Here are 19 crystals of three elements. The columns show Poisson's ratio and band gap. These are calculated values. The method is PBE, and the program is VASP.

```
crystal,structure,Poisson's ratio,band gap (eV)
SrCa2F6,I4/mmm,0.296,6.86
Al3GaP4,P-43m,0.253,1.67
Rb2PtBr6,Fm-3m,0.277,1.26
ScIn3O6,P-3m1,0.347,1.10
MgPbO3,R3c,0.268,0.88
Al3InSb4,Pmm2,0.261,0.72
ZnCd2Te3,I-4m2,0.319,0.66
Y2CdSe4,spinel,0.344,0.62
YInN2,P3m1,0.344,0.58
Zn4SO3,P-43m,0.343,0.42
Al4As3P,Pm,0.256,0.27
GaIn2Sb3,P3m1,0.276,0.00
AlCu2Ru,F-43m,0.354,0.00
GaInN2,P4/mmm,0.251,0.00
ZrWC2,Pmm2,0.336,0.00
Rb2WI6,Fm-3m,0.308,0.00
TaCdO3,cubic perovskite,0.363,0.00
HfNbC2,P-6m2,0.262,0.00
SrMoO3,cubic perovskite,0.306,0.00
```

Among these crystals, TaCdO3 has the highest Poisson's ratio. GaInN2 has the lowest one. Sort the crystals by Poisson's ratio. The band gap then shows no clear order. Averages help here. The 3 crystals that contain gallium reach a mean Poisson's ratio of 0.260. The rest give a mean of 0.311.